### Calculated formation energy, density and volume per atom of crystals of space group Pnma

The table below lists the formation energy, density and volume per atom of 17 crystals of space group Pnma, all calculated with SevenNet-l3i5 in SevenNet.

| crystal | formation energy (eV/atom) | density (g/cm³) | volume per atom (Å³) |
|---|---|---|---|
| CaZrO3 | -3.250 | 4.5 | 13.32 |
| SrZrO3 | -3.245 | 5.3 | 14.33 |
| SrCO3 | -2.278 | 3.3 | 14.94 |
| CdTiO3 | -2.228 | 6.1 | 11.37 |
| HfTeO5 | -1.884 | 4.8 | 19.26 |
| ZrS2 | -1.419 | 4.7 | 18.20 |
| ZrPtSi | -1.166 | 10.5 | 16.63 |
| TiCoSi | -0.880 | 5.8 | 12.95 |
| NbMnP | -0.844 | 7.5 | 13.25 |
| MnP | -0.655 | 6.0 | 11.95 |
| Pt2Si | -0.635 | 15.3 | 15.11 |
| CoSi | -0.552 | 6.2 | 11.60 |
| PdSi | -0.542 | 7.4 | 15.14 |
| Co2Si | -0.497 | 7.6 | 10.66 |
| FeB | -0.425 | 6.9 | 8.00 |
| NiGe | -0.322 | 8.0 | 13.59 |
| Co3B | -0.225 | 8.3 | 9.40 |

In general, the formation energy is higher where the density is higher, with some exceptions. The comparison of ZrPtSi with FeB runs against this pattern. Although ZrPtSi has a higher density (10.5 g/cm³ versus 6.9 g/cm³), its formation energy of -1.166 eV/atom is lower than that of FeB (-0.425 eV/atom). The 5 crystals that contain oxygen have a mean density of 4.8 g/cm³, compared with 7.9 g/cm³ for the others.